### Crystals with the zinc-blende structure: band gaps

For 8 crystals with the zinc-blende structure we calculated band gaps with PBEsol0, using VASP 6.6.1, and collected the results in the table. All structures used here come from a prior relaxation with PBEsol. The column for mean atomic mass is taken from the formula, not from the calculations.

```
crystal	mean atomic mass (u)	band gap (eV)
GaP	50	2.86
HgS	116	0.62
AlAs	51	2.75
BP	21	2.61
GaAs	72	2.06
CdO	64	1.59
AlP	29	2.87
InAs	95	1.05
```

- In most pairs, the crystal with the larger band gap has the lower mean atomic mass.
- Compare GaP with BP. With 2.86 eV, GaP has a larger band gap than BP (2.61 eV), and still its mean atomic mass of 50 u is higher than that of BP, which is 21 u.
- The 3 crystals that contain phosphorus have a mean band gap of 2.78 eV. The others average 1.61 eV.
- AlP tops the table in band gap with 2.87 eV, while HgS comes last with 0.62 eV.
- The band gap drops steadily along AlAs 2.75 eV, GaAs 2.06 eV, InAs 1.05 eV, where a single element is replaced by the next one down its group.